Below are the mean nearest-neighbour distance, work function and surface energy of 12 films with (0001) faces. None of these numbers comes from experiment. They were all calculated in VASP at the r2SCAN level.

\begin{tabular}{lrrrrr}
\hline
crystal & crystal structure & film & mean nearest-neighbour distance (Å) & work function (eV) & surface energy (J/m²) \\
\hline
Ir3W(0001) & P6\_3/mmc & 8.8 Å & 2.64 & 5.38 & 2.781 \\
GaP(0001) & R-3m & 19.1 Å & 2.30 & 4.79 & 1.742 \\
LiZn3(0001) & P6\_3/mmc & 4.3 Å & 2.65 & 3.89 & 0.844 \\
Ni3S2(0001) & R32 & 7.0 Å & 2.20 & 5.37 & 1.437 \\
CrSi2(0001) & P6\_422 & 8.4 Å & 2.39 & 4.16 & 2.007 \\
TaGe2(0001) & P6\_222 & 11.2 Å & 2.59 & 4.42 & 1.872 \\
Ag(0001) & P6\_3/mmc & 11.7 Å & 2.90 & 4.43 & 0.915 \\
BaSn3(0001) & P6\_3/mmc & 8.1 Å & 3.19 & 3.63 & 0.497 \\
ScCd3(0001) & P6\_3/mmc & 9.6 Å & 3.02 & 3.97 & 0.883 \\
NbSi2(0001) & P6\_222 & 6.6 Å & 2.58 & 4.06 & 2.392 \\
Te(0001) & P3\_121 & 10.0 Å & 2.77 & 4.65 & 0.381 \\
Bi(0001) & R-3m & 7.8 Å & 3.07 & 4.20 & 0.166 \\
\hline
\end{tabular}

For Ir3W(0001) the surface energy is 2.781 J/m². No crystal in the table goes above that. For Bi(0001) it is 0.166 J/m², and none goes below. Now compare mean nearest-neighbour distance and surface energy. Crystals with a larger mean nearest-neighbour distance mostly have a lower surface energy. This is a tendency, not a strict rule. Here is a case that breaks the rule. Ir3W(0001) has a mean nearest-neighbour distance of 2.64 Å, Ni3S2(0001) one of 2.20 Å. So the mean nearest-neighbour distance is larger for Ir3W(0001). Its surface energy is 2.781 J/m², though, and that is higher than 1.437 J/m² for Ni3S2(0001). The mean nearest-neighbour distance of Ir3W(0001) is 2.64 Å. That of LiZn3(0001) is 2.65 Å, almost the same. The surface energy values are 2.781 J/m² and 0.844 J/m². These differ clearly.